## Crystals that contain cobalt: calculated net spin moment per atom, density of states near the Fermi level and degree of spin polarisation near the Fermi level

For 11 crystals that contain cobalt, the net spin moment per atom, density of states near the Fermi level and degree of spin polarisation near the Fermi level were calculated with WC. The program used was FLEUR. The table below shows the results. All structures had first been relaxed with LDA. The properties were then calculated with another method. Only the mean atomic mass does not come from the calculations. It is computed from the formula.

```
crystal    structure  net moment per atom (μB)  DOS within 0.2 eV of the Fermi level (states/eV per atom)  degree of spin polarisation (%)  mean atomic mass (u)
Co3Ni3Pt2       P4mm                      0.97                                                       1.14                             51.2                 92.88
In2CoNi       P4/mmm                      0.14                                                       0.55                              3.4                 86.82
MnCoAgSn       F-43m                      1.04                                                       0.80                             38.0                 85.11
CoRh            Cmmm                      1.15                                                       1.58                             42.8                 80.92
Co5NiPd2        P3m1                      1.15                                                       0.94                             56.7                 70.77
Fe2CoNi       P4/mmm                      1.29                                                       1.41                             39.9                 57.33
Fe3Co           R-3m                      2.13                                                       0.90                              4.3                 56.62
Fe7Co          Im-3m                      2.09                                                       0.89                             31.8                 56.23
Fe3Co3Si2        R3m                      1.27                                                       0.55                             18.4                 50.06
Al2Co2Ni        P3m1                      0.36                                                       1.21                             55.6                 46.10
Fe2CoNiB2       Fmm2                      0.62                                                       1.05                             26.2                 41.82
```

The density of states near the Fermi level and the degree of spin polarisation near the Fermi level tend to rise together: a higher density of states near the Fermi level usually goes with a higher degree of spin polarisation near the Fermi level. Fe2CoNi and Co5NiPd2 do not follow this tendency. Fe2CoNi has the higher density of states near the Fermi level (1.41 states/eV per atom against 0.94 states/eV per atom), but its degree of spin polarisation near the Fermi level is lower (39.9 % against 56.7 %). Fe3Co and Fe7Co have nearly the same density of states near the Fermi level (0.90 states/eV per atom and 0.89 states/eV per atom), but clearly different degrees of spin polarisation near the Fermi level (4.3 % and 31.8 %).